Density of states near the Fermi level and Fermi velocity for a set of crystals of space group I4/mmm

For 10 crystals of space group I4/mmm we calculated the density of states near the Fermi level and Fermi velocity with PBEsol, using FLEUR, and collected the results in the table below. The structures used here are not relaxed with the same method. They were relaxed earlier with r2SCAN. The mean atomic mass is included for reference. It follows from the formula and involves no calculation of the crystal.

| crystal | DOS within 0.2 eV of the Fermi level (states/eV per atom) | mean atomic mass (u) | mean Fermi velocity (×10⁵ m/s) |
|---|---|---|---|
| InCu2 | 0.2 | 81 | 11.616 |
| Ag3Sn | 0.3 | 111 | 9.078 |
| Cu3Pd | 0.3 | 74 | 7.725 |
| YAu2 | 0.4 | 161 | 6.577 |
| NbNi3 | 0.4 | 67 | 3.995 |
| Hf2Pd | 0.6 | 154 | 4.617 |
| Al3W | 0.7 | 66 | 3.668 |
| NbAu2 | 0.8 | 162 | 3.373 |
| V2Ga | 0.9 | 57 | 2.644 |
| AuPt2 | 1.3 | 196 | 3.503 |

The density of states near the Fermi level ranges from 0.2 states/eV per atom for InCu2 to 1.3 states/eV per atom for AuPt2. As a rule, the density of states near the Fermi level is lower where the Fermi velocity is higher. This is a tendency, not a strict law. Hf2Pd and NbNi3 are an example where the tendency fails: the Fermi velocity of Hf2Pd is higher (4.617 ×10⁵ m/s against 3.995 ×10⁵ m/s), and still its density of states near the Fermi level, 0.6 states/eV per atom, is higher than the 0.4 states/eV per atom found for NbNi3. If you separate the 3 crystals that contain gold from the others, their mean density of states near the Fermi level is 0.8 states/eV per atom, against 0.5 states/eV per atom for the remainder.